## Crystals of space group P-4m2 that contain tungsten and their calculated lattice parameter c and volume per atom

Calculations with PBEsol in Quantum ESPRESSO supply the lattice parameter c and volume per atom of the 10 crystals of space group P-4m2 that contain tungsten shown below. Unlike the other columns, the mean atomic mass requires no calculation, being fixed by the formula.

| crystal | c (Å) | mean atomic mass (u) | volume per atom (Å³) |
|---|---|---|---|
| WSiC2 | 4.76 | 59.0 | 11.71 |
| TiAl2W5 | 4.90 | 127.6 | 15.22 |
| NbAl2W5 | 4.96 | 133.3 | 15.44 |
| Al2W5Mo | 4.93 | 133.6 | 15.15 |
| TiV3W8 | 7.32 | 139.3 | 16.38 |
| TaAl2W5 | 4.97 | 144.3 | 15.46 |
| NbW7 | 5.04 | 172.5 | 16.14 |
| W7Mo | 5.02 | 172.9 | 15.87 |
| RuW7 | 5.02 | 173.5 | 15.67 |
| TaW7 | 5.05 | 183.5 | 16.15 |

Crystals with a larger lattice parameter c tend, on the whole, to have a larger volume per atom as well. The tendency does not hold for Al2W5Mo and TiAl2W5. With a lattice parameter c of 4.93 Å, Al2W5Mo lies above TiAl2W5 at 4.90 Å, yet the volume per atom of Al2W5Mo is smaller, with 15.15 Å³ against 15.22 Å³. The largest lattice parameter c in the table belongs to TiV3W8 (7.32 Å). The smallest is that of WSiC2 (4.76 Å).